The table lists maximum atomic spin moment and maximum gap near the Fermi level for 6 point defects in crystals that contain strontium, all calculated with PBE in FLEUR. The structures used here came from an earlier relaxation with PBEsol.

| crystal | crystal structure | defect | max. spin moment of an atom (μB) | max. gap near the Fermi level (eV) |
|---|---|---|---|---|
| BaSrTi2O6 | Amm2 | 16.7% N | 0.5 | 0.94 |
| Sr2HfTiO6 | I4/m | 16.7% N | 0.5 | 1.67 |
| SrTiO3 | cubic perovskite | Ti-on-Sr antisite, cell of 40 atoms | 1.3 | 1.74 |
| Ba5SrO6 | C2/m | Ba vacancy (site 1 of 3), cell of 23 atoms | 0.2 | 2.80 |
| SrF2 | fluorite | In-doped, cell of 24 atoms | 0.4 | 3.73 |
| BaSr3F8 | R-3m | Na-doped, cell of 36 atoms | 0.1 | 6.85 |

A tendency showed between maximum gap near the Fermi level and maximum atomic spin moment: as one rose, the other mostly fell. Against this tendency, the Ti-on-Sr antisite in SrTiO3 had a larger maximum gap near the Fermi level than BaSrTi2O6 with 16.7% N (1.74 eV and 0.94 eV) but a larger maximum atomic spin moment (1.3 μB and 0.5 μB). Averaged over the 3 crystals that contain titanium, the maximum atomic spin moment was 0.8 μB. For the rest it was 0.2 μB.